The table below lists the layer spacing, net spin moment per atom and work function of 6 sheets that contain oxygen, calculated with rev-vdW-DF2 in VASP 6.6.1.

| crystal | form | layer spacing (Å) | net moment per atom (μB) | work function (eV) |
|---|---|---|---|---|
| MnOF | 2 layers | 5.74 | 1.3 | 6.72 |
| FeClO | 2 layers | 7.83 | 1.3 | 6.59 |
| FeH2O2 | 2 layers | 4.69 | 0.8 | 2.07 |
| NbFeSe2O2 | 2 layers | 5.70 | 0.5 | 5.51 |
| CoH2O2 | 2 layers | 4.64 | 0.6 | 2.25 |
| CoO2 | parallel, O over Co | 4.38 | 0.3 | 7.94 |

Of all entries, FeClO has the largest layer spacing and CoO2 the smallest layer spacing, at 7.83 Å and 4.38 Å respectively. A positive relation between net spin moment per atom and layer spacing is apparent. Crystals whose net spin moment per atom is larger generally have a larger layer spacing, though not in every case.

FeH2O2 and NbFeSe2O2 go against this tendency. FeH2O2 has the larger net spin moment per atom of the two (0.8 μB against 0.5 μB). Yet its layer spacing is smaller: 4.69 Å against 5.70 Å. The 3 crystals that contain iron have a mean layer spacing of 6.07 Å, compared with 4.92 Å for the remaining ones.